**Calculated volume per atom and density of crystals of space group P-3m1**

For 10 crystals of space group P-3m1, the volume per atom and density listed here come from calculations with PBE, carried out in the unnamed plane-wave code. The mean atomic mass listed in the table is not a result of the calculations. It follows directly from the chemical formula.

```json
[
  {"crystal": "Hf2B5", "volume per atom (Å³)": 11.1, "density (g/cm³)": 8.8, "mean atomic mass (u)": 58.72},
  {"crystal": "TiAg2", "volume per atom (Å³)": 17.6, "density (g/cm³)": 8.3, "mean atomic mass (u)": 87.87},
  {"crystal": "Cd", "volume per atom (Å³)": 23.1, "density (g/cm³)": 8.1, "mean atomic mass (u)": 112.41},
  {"crystal": "Pb3TeSe2", "volume per atom (Å³)": 31.8, "density (g/cm³)": 7.9, "mean atomic mass (u)": 151.19},
  {"crystal": "NbMo3Te8", "volume per atom (Å³)": 28.1, "density (g/cm³)": 6.9, "mean atomic mass (u)": 116.80},
  {"crystal": "LiIn4", "volume per atom (Å³)": 25.3, "density (g/cm³)": 6.1, "mean atomic mass (u)": 93.24},
  {"crystal": "Mg5CdTe6", "volume per atom (Å³)": 27.1, "density (g/cm³)": 5.1, "mean atomic mass (u)": 83.29},
  {"crystal": "Ba3As2", "volume per atom (Å³)": 38.5, "density (g/cm³)": 4.8, "mean atomic mass (u)": 112.37},
  {"crystal": "Y", "volume per atom (Å³)": 33.2, "density (g/cm³)": 4.4, "mean atomic mass (u)": 88.91},
  {"crystal": "Si2As3", "volume per atom (Å³)": 26.7, "density (g/cm³)": 3.5, "mean atomic mass (u)": 56.19}
]
```

As a rule, crystals with a higher density here have a smaller volume per atom, though the pattern is not without exceptions. Pb3TeSe2 and Si2As3 go against the tendency: Pb3TeSe2 has the higher density of the two (7.9 g/cm³ against 3.5 g/cm³), while its volume per atom is larger (31.8 Å³ against 26.7 Å³).

Density is mean atomic mass divided by volume per atom, so a roomier crystal can still be the denser one if its atoms are heavy enough. That is what happens with Pb3TeSe2: its atoms average 151.19 u, while those of Si2As3 average 56.19 u. At one end of the range stands Hf2B5, whose density of 8.8 g/cm³ is the highest here. At the other end is Si2As3, with 3.5 g/cm³.